The following table lists 13 crystals of three elements together with their minimum direct gaps, values that were obtained from HSE06 calculations carried out in the unnamed plane-wave code. Structural relaxation had been performed earlier with PBEsol, and the resulting crystal structures were used as they were. Unlike the other columns, the mean atomic mass is not calculated but simply follows from the formula of each crystal.

| crystal | minimum direct gap (eV) | mean atomic mass (u) |
|---|---|---|
| ScAlN2 (C2/m) | 2.88 | 25.0 |
| Sc3Al2N5 (Immm) | 2.26 | 25.9 |
| CaV2O6 (C2/m) | 4.50 | 26.4 |
| ZrTiO4 (P-4m2) | 4.02 | 33.8 |
| Sc3Ga2N5 (Immm) | 2.24 | 34.4 |
| ScGa2N3 (Imm2) | 3.84 | 37.7 |
| InBN2 (R3m) | 1.91 | 38.4 |
| Sc3In2N5 (Immm) | 2.30 | 43.5 |
| LaY3O6 (P3m1) | 5.90 | 50.2 |
| La4Y2O9 (R3) | 5.62 | 58.5 |
| ZrHf2O6 (Immm) | 5.22 | 60.5 |
| MgZn3Se4 (P3m1) | 2.65 | 67.0 |
| TlAgTe (Pnma) | 1.17 | 146.6 |

For the crystals considered here, knowing the mean atomic mass says little about the minimum direct gap, as no consistent relation between them can be seen.